**Crystals of two elements, density of states near the Fermi level, volume per atom and density**

The 20 crystals of two elements in the table are listed with their density of states near the Fermi level, volume per atom and density. These were obtained from calculations with MS2 in GPAW. The mean atomic mass comes from the formula alone, not from the calculations.

\begin{tabular}{lrrrr}
\hline
crystal & DOS within 0.2 eV of the Fermi level (states/eV per atom) & mean atomic mass (u) & volume per atom (Å³) & density (g/cm³) \\
\hline
Li3Au (Fm-3m) & 0.326 & 54.4 & 15.209 & 5.9 \\
TaAu (P4/mmm) & 0.669 & 189.0 & 17.004 & 18.5 \\
VS (WC type) & 0.760 & 41.5 & 13.231 & 5.2 \\
NbN (WC type) & 0.087 & 53.5 & 10.730 & 8.3 \\
TaAs (WC type) & 0.139 & 127.9 & 17.009 & 12.5 \\
TaC (zinc blende) & 0.346 & 96.5 & 13.836 & 11.6 \\
Al2Ga (I4/mmm) & 0.395 & 41.2 & 16.565 & 4.1 \\
MoP (WC type) & 0.382 & 63.5 & 14.370 & 7.3 \\
NbGe2 (P6\_222) & 0.404 & 79.4 & 15.838 & 8.3 \\
TiV (WC type) & 1.636 & 49.4 & 15.338 & 5.3 \\
ZnPt3 (Cu3Au type) & 0.820 & 162.7 & 14.425 & 18.7 \\
NbS (NiAs type) & 0.645 & 62.5 & 15.464 & 6.7 \\
Cu3Sb (Fm-3m) & 0.316 & 78.1 & 14.299 & 9.1 \\
CuPt3 (Cu3Au type) & 0.749 & 162.2 & 14.095 & 19.1 \\
AgS (zinc blende) & 0.901 & 70.0 & 22.613 & 5.1 \\
MoSi2 (I4/mmm) & 0.076 & 50.7 & 13.406 & 6.3 \\
Cu3Pt (Cu3Au type) & 0.493 & 96.4 & 12.285 & 13.0 \\
Pt3Sn (Cu3Au type) & 0.301 & 176.0 & 15.942 & 18.3 \\
AgPt (WC type) & 0.395 & 151.5 & 15.642 & 16.1 \\
LaCu2 (P6/mmm) & 0.601 & 88.7 & 20.163 & 7.3 \\
\hline
\end{tabular}

No clear connection between the density of states near the Fermi level and the volume per atom can be seen here. The highest density of states near the Fermi level belongs to TiV (1.636 states/eV per atom), the lowest density of states near the Fermi level to MoSi2 (0.076 states/eV per atom).